Computed gap between filled and empty levels and substitution energy for a set of potassium-doped crystals

The table contains 11 potassium-doped crystals. For each crystal it shows the gap between filled and empty levels and substitution energy, calculated with PBEsol in GPAW 26.7.0.

```
crystal,crystal structure,defect,gap between filled and empty levels (eV),substitution energy (eV)
RbMo3Te3,P6_3/m,"K-doped, cell of 28 atoms",0.000,0.077
Cs2P3,Fmmm,"K-doped, cell of 30 atoms",0.695,0.254
Ba2HfTiO6,Fm-3m,"K-doped, cell of 40 atoms",0.000,4.242
Ba3AlAs3,Cmce,"K-doped, cell of 28 atoms",0.000,1.858
CsRbNiF6,F-43m,"K-doped, cell of 36 atoms",1.730,0.156
Rb2SnBr6,Fm-3m,"K-doped, cell of 36 atoms",1.114,0.184
TlPF6,R-3m,"K-doped, cell of 32 atoms",5.994,-2.498
Rb3CuO2,P2_1/c,"K-doped, cell of 24 atoms",1.522,-0.060
BaSrCa2Sn2,Pmn2_1,"K-doped, cell of 24 atoms",0.000,1.494
Ba3CdF8,Pm,"K-doped, cell of 24 atoms",0.000,6.094
LiGa2AgTe4,I-4,"K-doped, cell of 32 atoms",1.063,-0.461
```

As a rule of thumb for this table, the larger the gap between filled and empty levels, the lower the substitution energy. Not every pair of crystals follows it. The tendency does not hold for K-doped Cs2P3 and K-doped RbMo3Te3. For K-doped Cs2P3, the gap between filled and empty levels is 0.695 eV and the substitution energy is 0.254 eV. For K-doped RbMo3Te3, they are 0.000 eV and 0.077 eV. So K-doped Cs2P3 has the larger gap between filled and empty levels but the higher substitution energy. Likewise, K-doped CsRbNiF6 does not follow the tendency when set against K-doped LiGa2AgTe4. With 1.730 eV, K-doped CsRbNiF6 has the larger gap between filled and empty levels, while K-doped LiGa2AgTe4 has 1.063 eV. The substitution energy of K-doped CsRbNiF6, however, is higher: 0.156 eV, where K-doped LiGa2AgTe4 has -0.461 eV. The mean gap between filled and empty levels is 2.575 eV for the 3 crystals that contain fluorine and 0.549 eV for the crystals that do not.

The energies below describe neutral defects. Any atom added or removed is exchanged with the pure element.